### Table of formation energy and density of states near the Fermi level for crystals of space group I4/mmm

The following table gives calculated values of formation energy and density of states near the Fermi level for 11 crystals of space group I4/mmm. All calculations used PBEsol and were run in VASP.

| crystal | formation energy (eV/atom) | DOS within 0.2 eV of the Fermi level (states/eV per atom) |
|---|---|---|
| Ta2Nb2C3 | -0.63 | 0.392 |
| ScNbSi4 | -0.25 | 0.542 |
| Al4Rh3 | -0.91 | 0.382 |
| Zr4TiC2N3 | -1.54 | 0.306 |
| BaIr2B2 | -0.49 | 0.254 |
| TiAgGe | -0.33 | 0.391 |
| TiMoGe | -0.47 | 0.664 |
| In2CuO4 | -1.16 | 0.105 |
| Ti2VN3 | -1.70 | 0.550 |
| Gd2YO2 | -2.20 | 1.050 |
| Ti2Cu3 | -0.08 | 0.881 |

Within this set, the formation energy does not follow the density of states near the Fermi level in any clear way. At one end of the formation energy range stands Ti2Cu3 with -0.08 eV/atom. At the other end stands Gd2YO2 with -2.20 eV/atom. Compare ScNbSi4 and Ti2VN3. Their densities of states near the Fermi level are close (0.542 states/eV per atom and 0.550 states/eV per atom), while their formation energies are not (-0.25 eV/atom and -1.70 eV/atom).